Given below are Debye temperature, estimated Vickers hardness and elastic constant C12 of 17 crystals that contain arsenic, as calculated with PET-OMat-S using UPET.

| crystal | elastic Debye temperature (K) | estimated Vickers hardness (GPa) | C12 (GPa) |
|---|---|---|---|
| AlIn2AsP2 (I-4m2) | 312 | 5.0 | 27 |
| In4SbAsP2 (R3m) | 238 | 3.7 | 29 |
| In4As3P (R3m) | 248 | 4.1 | 32 |
| AlGa5Sb3As3 (R3) | 270 | 4.5 | 33 |
| Al6GaSb2As5 (R3m) | 334 | 5.3 | 34 |
| AlInSbAs (P3m1) | 251 | 3.9 | 35 |
| GaAlAs2 (R3m) | 348 | 6.0 | 37 |
| AlGa6As4P3 (R3m) | 360 | 6.3 | 38 |
| Al4Ga2SbAs5 (P3m1) | 331 | 5.3 | 39 |
| Ga3InAs4 (P3m1) | 283 | 4.9 | 39 |
| Al2B3As5 (R3m) | 459 | 8.6 | 41 |
| Ga5AsP4 (R3m) | 396 | 7.1 | 41 |
| Al6As5P (P3m1) | 403 | 6.2 | 43 |
| Al4As3P (R3m) | 410 | 6.2 | 44 |
| Al4In2As3P3 (P3m1) | 347 | 5.2 | 44 |
| Al3BAs4 (P-43m) | 426 | 7.4 | 52 |
| B4SbAsP2 (R3m) | 679 | 16.9 | 57 |

A higher elastic constant C12 mostly goes with a higher Debye temperature here. Against this trend, the Debye temperature of AlInSbAs (251 K) is lower than that of AlIn2AsP2 (312 K), even though the elastic constant C12 of AlInSbAs (35 GPa) is higher than that of AlIn2AsP2 (27 GPa).